Band gap, ionisation energy and electron affinity of films that contain tellurium: calculated values

Calculations with PBEsol in PySCF 2.15.1 gave the band gap, ionisation energy and electron affinity shown below for 9 films that contain tellurium. Before these calculations, all structures had been relaxed with PBE.

```
crystal            crystal structure    film  band gap (eV)  ionisation energy (eV)  electron affinity (eV)
BaTe(110)                  rock salt   7.5 Å           0.59                     3.1                     2.5
ZnTe(11-20)                 wurtzite   8.7 Å           2.06                     5.3                     3.3
SnPb2TeS2(11-20)                P3m1   6.5 Å           0.48                     4.3                     3.8
GeSn2Te2Se(11-20)               P3m1   8.7 Å           0.70                     4.7                     4.1
AlCuTe2(110)                   I-42d   8.6 Å           0.95                     5.0                     4.1
CdTe(10-10)                 wurtzite  12.1 Å           1.20                     5.3                     4.1
GeTe(11-20)                      R3m   4.2 Å           0.54                     4.6                     4.1
Cd3Te2Se(010)                   Imm2  20.6 Å           0.81                     5.3                     4.4
Hg3TeSeS(11-20)                 P3m1   8.9 Å           0.71                     5.2                     4.5
```

Crystals with a higher ionisation energy mostly have a larger band gap as well. SnPb2TeS2(11-20) departs from the tendency relative to BaTe(110): a higher ionisation energy (4.3 eV against 3.1 eV) with a smaller band gap (0.48 eV against 0.59 eV).